The table below lists 10 crystals of space group P3m1 with their mean nearest-neighbour distance, formation energy and minimum direct gap, all calculated with r2SCAN in the unnamed plane-wave code.

\begin{tabular}{lrrr}
\hline
crystal & mean nearest-neighbour distance (Å) & formation energy (eV/atom) & minimum direct gap (eV) \\
\hline
Zn5HgTe5S & 2.5913 & -0.51 & 0.27 \\
GaAgSe2 & 2.5782 & -0.38 & 0.67 \\
Zn3CdTe2Se2 & 2.5541 & -0.63 & 0.43 \\
GaInAs2 & 2.5060 & -0.38 & 0.17 \\
Mg6TeSeS4 & 2.4863 & -1.50 & 1.87 \\
Al3As2P & 2.4133 & -0.66 & 2.75 \\
ScAlAsN & 2.0790 & -1.22 & 2.10 \\
MgZnCd2O4 & 2.0385 & -1.67 & 0.59 \\
Zn2SnO3 & 2.0177 & -1.33 & 0.67 \\
Al3In2BN6 & 1.8596 & -0.71 & 0.59 \\
\hline
\end{tabular}

There is a general tendency for the mean nearest-neighbour distance to be larger in crystals whose formation energy is higher. An exception appears with Al3In2BN6 and Mg6TeSeS4. The mean nearest-neighbour distance of Al3In2BN6 is smaller (1.8596 Å, against 2.4863 Å for Mg6TeSeS4), even though Al3In2BN6 has the higher formation energy (-0.71 eV/atom, against -1.50 eV/atom).